The table below lists the band gaps of 9 crystals of space group Cm, which I calculated with HSE06+D3(BJ) in the unnamed plane-wave code. All calculations used structures that had previously been relaxed with PBE. I derived the mean atomic mass from the chemical formula, not from the calculations.

\begin{tabular}{lrr}
\hline
crystal & band gap (eV) & mean atomic mass (u) \\
\hline
HfSiGeSnO8 & 3.947 & 44 \\
Lu2TaPO8 & 4.471 & 57 \\
Al2GaInAsP3 & 2.112 & 51 \\
LaLuTa2S8 & 1.153 & 78 \\
LaTa2AlS8 & 1.683 & 65 \\
Y2TaPO8 & 4.311 & 43 \\
LaScTa2S8 & 1.491 & 67 \\
ZrHfSiGeO8 & 5.394 & 42 \\
LaYTa2S8 & 0.983 & 71 \\
\hline
\end{tabular}

The smallest band gap in this set is that of LaYTa2S8 (0.983 eV), and the largest is that of ZrHfSiGeO8 (5.394 eV). In general, the band gap is smaller where the mean atomic mass is higher, though not in every case. For Lu2TaPO8 and HfSiGeSnO8, the trend is reversed: Lu2TaPO8 has the higher mean atomic mass of the two (57 u and 44 u), but the band gap of Lu2TaPO8 (4.471 eV) is larger than that of HfSiGeSnO8 (3.947 eV).